# Table of volumes per atom for crystals of three elements

Here are 17 crystals of three elements with their volumes per atom. The values come from MACE-MPA-0 calculations run in MACE 0.3.16. Mean atomic mass is listed for reference. It follows from the formula.

| crystal | structure | volume per atom (Å³) | mean atomic mass (u) |
|---|---|---|---|
| Mg7MnAs4 | P-42m | 22.738 | 44 |
| HfTiO4 | P2_1/c | 11.655 | 48 |
| RuMoN2 | P4/mmm | 10.028 | 56 |
| GaAl3As4 | R3m | 23.448 | 56 |
| Y2Pb2O7 | Fd-3m | 14.425 | 64 |
| Fe5CoSe6 | P-3m1 | 15.835 | 68 |
| ReMoB2 | I-4m2 | 10.212 | 76 |
| HfWSi4 | Amm2 | 15.049 | 79 |
| CeGa2Ni2 | I4/mmm | 17.282 | 79 |
| Ni2RuSn | Heusler | 13.898 | 84 |
| GaSbAs2 | R3m | 28.735 | 85 |
| TaSnS2 | P6_3/mmc | 21.556 | 91 |
| TaWN2 | Imm2 | 10.339 | 98 |
| NiIrRu2 | P3m1 | 13.376 | 113 |
| TaRu2Ge | P4/mmm | 14.858 | 114 |
| CsGeI3 | cubic perovskite | 43.748 | 117 |
| InAg4Bi | P-6m2 | 21.570 | 126 |

Within this table, knowing the mean atomic mass doesn't help much in guessing the volume per atom. For the 3 crystals that contain arsenic, the volume per atom averages 24.974 Å³. The others average 16.702 Å³.